### Crystals that contain tellurium: band gaps

This table holds calculated band gaps for 9 crystals that contain tellurium. The method is r2SCAN, the program VASP. The formula alone fixes the mean atomic mass, so it is not a result of the calculations.

```
crystal,structure,mean atomic mass (u),band gap (eV)
HgTe,P3_121,164.09,0.94
HgTe,I-4m2,164.09,0.00
BaTe,WC type,132.47,1.83
ScSbTe,I4/mmm,98.11,0.07
Cu2Te,antifluorite,84.90,0.29
NaScTe2,P4/mmm,80.79,0.00
Te2S3,P-3m1,70.28,0.00
TeS2,Pnnm,63.91,0.00
Be4Te3S,P-43m,56.36,2.26
```

In this table, band gap and mean atomic mass show no clear relation.